The table below lists the change in volume per atom and distance to the site's neighbours of 14 point defects in crystals that contain oxygen, all calculated with PBE+D3(BJ) in VASP.

\begin{tabular}{lrrrr}
\hline
crystal & crystal structure & defect & change in volume (\%) & mean distance to neighbours (Å) \\
\hline
WMoO4 & P-6m2 & 6.25\% Cl & 5.4 & 2.4723 \\
SbPO4 & P2\_1/m & Sn-doped, cell of 24 atoms & 4.6 & 1.9915 \\
Hg2SiO4 & Fddd & Sb-doped, cell of 28 atoms & 2.9 & 1.9320 \\
LiInO2 & P4/nmm & 25\% Mg, +1.5\% biaxial strain in the (001) plane & 2.0 & 1.9214 \\
GaAgSO & Pmm2 & 12.5\% Cl & 1.4 & 2.6720 \\
PtRhO4 & P3m1 & N-doped, cell of 24 atoms & 0.0 & 1.9681 \\
MgAl2SiO6 & P-3m1 & Ga-doped, cell of 40 atoms & -0.2 & 2.0012 \\
SnO & P4/nmm & N-doped, cell of 32 atoms & -1.0 & 2.1758 \\
SiO2 & I4/mcm & B-doped, cell of 24 atoms & -1.1 & 1.5071 \\
LuIO & P4/nmm & Br-doped, cell of 24 atoms & -1.1 & 3.6739 \\
CrO3 & Ama2 & 25\% V & -1.5 & 1.7271 \\
CuSnO2 & P4mm & Li-doped, cell of 32 atoms & -2.1 & 2.0338 \\
BiIO & P4/nmm & Ti-doped, cell of 24 atoms & -2.2 & 2.0220 \\
ZnAu2SiO4 & P-3m1 & 6.25\% N & -4.9 & 1.8530 \\
\hline
\end{tabular}

The largest distance to the site's neighbours belongs to Br-doped LuIO (3.6739 Å), while B-doped SiO2 has the smallest (1.5071 Å). There is no evident pattern connecting the distance to the site's neighbours with the change in volume per atom among these crystals. Sn-doped SbPO4 and Ti-doped BiIO are a near match in distance to the site's neighbours (1.9915 Å and 2.0220 Å) but not in change in volume per atom, which is 4.6 % for Sn-doped SbPO4 and -2.2 % for Ti-doped BiIO.